## Table of ionisation energy, electron affinity and band gap for films with (11-20) faces

For 10 films with (11-20) faces, we calculated the ionisation energy, electron affinity and band gap with HSE06@PBE in GPAW 26.7.0, and the results are collected below. The geometries used here come from an earlier relaxation with LDA.

```
crystal,crystal structure,film,ionisation energy (eV),electron affinity (eV),band gap (eV)
AlGaO3(11-20),R3c,9.7 Å,8.37,4.242,4.123
LiBSe2(11-20),P3m1,3.5 Å,6.24,2.903,3.338
ZnTe(11-20),wurtzite,8.5 Å,5.80,2.769,3.030
MgZnO2(11-20),R-3m,8.9 Å,6.19,3.236,2.952
YAgSe2(11-20),P3m1,4.1 Å,6.00,3.150,2.848
RbLiO(11-20),P6_3/mmc,6.8 Å,3.16,0.902,2.254
Ba2PCl(11-20),R-3m,4.6 Å,3.33,1.457,1.875
GaInN2(11-20),–,"8 Å, In at the surface",6.07,4.287,1.779
SiGe3(11-20),R3m,"9.8 Å, H-capped",4.73,3.126,1.605
GaBP2(11-20),R3m,5.2 Å,4.56,3.643,0.921
```

Of all the entries, AlGaO3(11-20) comes out with the largest band gap (4.123 eV) and GaBP2(11-20) with the smallest band gap (0.921 eV). A larger band gap tends to go with a higher ionisation energy, although not in every case.

This does not hold for RbLiO(11-20) and SiGe3(11-20). The band gap of RbLiO(11-20) is larger (2.254 eV against 1.605 eV), but its ionisation energy of 3.16 eV is lower than the 4.73 eV of SiGe3(11-20). Averaged over the 3 entries that contain oxygen, the band gap comes to 3.110 eV, against 2.199 eV for the remaining crystals.